## Table of surface energy, mean nearest-neighbour distance and density of states near the Fermi level for films with (11-20) faces that contain copper

The table lists surface energy, mean nearest-neighbour distance and density of states near the Fermi level for 15 films with (11-20) faces that contain copper. All values were calculated with PBEsol in Quantum ESPRESSO.

| crystal | crystal structure | film | surface energy (J/m²) | mean nearest-neighbour distance (Å) | DOS within 0.2 eV of the Fermi level (states/eV per atom) |
|---|---|---|---|---|---|
| CoCuPt(11-20) | P3m1 | 5.3 Å | 2.20 | 2.41 | 1.050 |
| FeCu(11-20) | R-3m | 6.2 Å | 2.29 | 2.42 | 0.871 |
| CuPtSn2(11-20) | P-3m1 | 4.1 Å | 0.98 | 2.63 | 0.389 |
| TiCuO2(11-20) | R-3m | 4.4 Å | 1.18 | 1.87 | 0.351 |
| In2NiCu2Au(11-20) | P3m1 | 4.4 Å | 1.01 | 2.55 | 0.453 |
| Sc2CuGeN4(11-20) | P-6m2 | 8.5 Å | 0.88 | 1.92 | 0.131 |
| Nb2CoCuSn2(11-20) | P3m1 | 6.5 Å | 1.74 | 2.56 | 0.795 |
| CuAuSn2(11-20) | P-3m1 | 8.5 Å | 0.89 | 2.65 | 0.440 |
| CuIr(11-20) | WC type | 5.3 Å | 2.59 | 2.49 | 1.000 |
| Al3CoCu(11-20) | P3m1 | 8.1 Å | 1.79 | 2.40 | 0.483 |
| NiCuRu2(11-20) | R-3m | 7.8 Å | 2.75 | 2.47 | 1.492 |
| CoNiCu(11-20) | P3m1 | 6.2 Å | 2.49 | 2.37 | 1.136 |
| La2CuAgSi2(11-20) | P-6m2 | 8.5 Å | 1.32 | 2.60 | 0.624 |
| LaCu2(11-20) | P6/mmm | 6.4 Å | 1.32 | 2.61 | 0.903 |
| GaCuSO(11-20) | P3m1 | 5.2 Å | 0.24 | 2.01 | 0.190 |

A higher density of states near the Fermi level goes with a higher surface energy in most cases here. An exception is LaCu2(11-20). It has a higher density of states near the Fermi level than Al3CoCu(11-20) (0.903 states/eV per atom and 0.483 states/eV per atom), yet a lower surface energy (1.32 J/m² and 1.79 J/m²). Of these crystals, NiCuRu2(11-20) has the highest surface energy, at 2.75 J/m². GaCuSO(11-20) has the lowest surface energy, at 0.24 J/m².